Computed band gap, density and volume per atom across crystals that contain gallium

Listed here are 9 crystals that contain gallium with their band gap, density and volume per atom, each obtained from a TPSS calculation in VASP 6.6.1.

| crystal | structure | band gap (eV) | density (g/cm³) | volume per atom (Å³) |
|---|---|---|---|---|
| GaIn5Sb3As3 | Cm | 0.0 | 5.441 | 31.4 |
| Ga3InAs4 | P3m1 | 0.0 | 5.230 | 24.8 |
| Ga2S3 | Cc | 2.0 | 3.480 | 22.5 |
| AlGa2As2P | I-4m2 | 1.4 | 4.305 | 22.3 |
| Ga6SbP5 | P3m1 | 0.0 | 4.381 | 21.9 |
| LiGaInPt | F-43m | 0.0 | 9.908 | 16.2 |
| MnGaPt2 | Heusler | 0.0 | 14.517 | 14.7 |
| Ga3As2N5 | I-4m2 | 0.0 | 5.393 | 13.2 |
| ScAlGa2O6 | R3 | 3.9 | 5.102 | 10.0 |

At 14.517 g/cm³, the density of MnGaPt2 is the highest in the set, while Ga2S3 comes lowest with 3.480 g/cm³. In general, the density is lower where the band gap is larger, with some exceptions. For ScAlGa2O6 and AlGa2As2P, things go the other way: ScAlGa2O6 leads in band gap with 3.9 eV against 1.4 eV, but its density is higher, at 5.102 g/cm³ compared with 4.305 g/cm³.